# Calculated mean nearest-neighbour distance, lattice parameter b and minimum direct gap of crystals of space group Pmmn that contain nitrogen

The table lists the mean nearest-neighbour distance, lattice parameter b and minimum direct gap of 7 crystals of space group Pmmn that contain nitrogen, calculated with PBEsol in VASP.

| crystal | mean nearest-neighbour distance (Å) | b (Å) | minimum direct gap (eV) |
|---|---|---|---|
| GaInN2 | 1.9804 | 4.83 | 0.414 |
| Al2GaN3 | 2.0328 | 4.10 | 2.727 |
| GaAlN2 | 2.0405 | 4.13 | 2.393 |
| ScAlN2 | 2.0743 | 4.36 | 0.796 |
| InAlN2 | 2.0857 | 4.42 | 2.039 |
| YAlN2 | 2.1213 | 4.70 | 0.940 |
| Sc3InN4 | 2.1267 | 4.53 | 1.410 |

Within these crystals, the mean nearest-neighbour distance gives little guide to the lattice parameter b. GaInN2 sits at the bottom of the mean nearest-neighbour distance range with 1.9804 Å, and Sc3InN4 at the top with 2.1267 Å.